## Band gaps for crystals of space group R3

The table holds calculated band gaps. It covers 14 crystals of space group R3. The method is AM05, and the program is VASP. The structures used here come from an earlier relaxation with PBEsol. The column of mean atomic mass comes from the chemical formula alone.

| crystal | band gap (eV) | mean atomic mass (u) |
|---|---|---|
| LaAl2GaO6 | 4.00 | 35.86 |
| Si3Ge3N8 | 3.11 | 29.59 |
| Al4GaIn3O12 | 2.74 | 35.70 |
| Hf3Si3N8 | 2.73 | 52.27 |
| HfZn2SnO6 | 2.70 | 52.40 |
| AlGaIn2O6 | 2.14 | 42.23 |
| LiSn2BiO6 | 1.99 | 54.93 |
| Mg2Ge2N3Cl3 | 1.91 | 34.22 |
| Zn2GeSnO6 | 1.47 | 41.81 |
| CoNi3Sn4 | 0.00 | 88.73 |
| SrSiSb | 0.00 | 79.16 |
| V2AlGaO6 | 0.00 | 29.46 |
| Ti2AlGaO6 | 0.00 | 28.84 |
| CoNi3Ge4 | 0.00 | 65.69 |

Compare Si3Ge3N8 with V2AlGaO6. Their mean atomic masses nearly match, at 29.59 u and 29.46 u. Their band gaps do not, at 3.11 eV and 0.00 eV. In this table, mean atomic mass and band gap show no clear relation. The mean band gap is 2.58 eV for the 3 crystals that contain nitrogen. For the remaining crystals it is 1.37 eV.